### Results for point defects in crystals that contain selenium: distance to the site's neighbours and change in volume per atom

Calculations with rev-vdW-DF2 in VASP were carried out for 11 point defects in crystals that contain selenium. The table gives the resulting distance to the site's neighbours and change in volume per atom.

```
crystal,crystal structure,defect,mean distance to neighbours (Å),change in volume (%)
ZrWSeS3,P3m1,"Re-doped, cell of 24 atoms",2.45,-0.4
W4SeS7,P3m1,"Bi-doped, cell of 36 atoms",2.91,2.4
VSbSe4,P-6m2,"W-doped, +2% biaxial strain in the (0001) plane, cell of 24 atoms",2.58,0.0
TaWTeSe3,P3m1,"Ga-doped, cell of 24 atoms",2.76,2.8
Mo2TeSe3,P-6m2,"Cl-doped, cell of 36 atoms",2.46,-1.4
TaMo3Se4S4,P3m1,8.33% As,2.55,-0.5
Ge8TeSe5S2,Pm,10% P,2.45,-2.0
Ga2SeS,R3m,"P-doped, cell of 28 atoms",2.35,-1.0
Hf2Mo2Te3Se5,P3m1,6.67% I,2.79,1.3
Zr2Se3S,P3m1,"As-doped, cell of 24 atoms",2.68,-1.3
TaMoSeS3,P3m1,8.33% As,2.62,0.5
```

Of the crystals in the table, Bi-doped W4SeS7 has the largest distance to the site's neighbours at 2.91 Å, and P-doped Ga2SeS the smallest at 2.35 Å. There is a general tendency for the change in volume per atom to be larger in crystals with a larger distance to the site's neighbours. Not every pair follows the trend, however. As-doped Zr2Se3S has a larger distance to the site's neighbours than Re-doped ZrWSeS3, with 2.68 Å compared with 2.45 Å, but its change in volume per atom of −1.3 % is smaller than the −0.4 % of Re-doped ZrWSeS3.